### Computed volume per atom and band gap of crystals that contain magnesium

I calculated volume per atom and band gap for 9 crystals that contain magnesium with PBE, using SIESTA 5.4.2. The results are collected in the table below. Measured band gaps are usually larger than those calculated with PBE. The densities here are likely slightly too low, since PBE usually gives volumes slightly larger than measured.

```
crystal    structure  volume per atom (Å³)  band gap (eV)
MgZn3S4         P3m1                  21.3            2.3
Mg2ZrHfO6     P4/mmm                  13.7            0.7
YMg        CsCl type                  27.5            0.0
MgZnHgS3        P3m1                  23.7            1.0
MgCdSe2          R3m                  28.7            1.3
MgAg4Sn        F-43m                  20.3            0.0
LuMg       CsCl type                  25.7            0.0
Mg3Cd2O5        R-3m                  11.3            1.6
MgCd           Fd-3m                  21.3            0.0
```

In this table, knowing the band gap of a crystal tells me little about its volume per atom.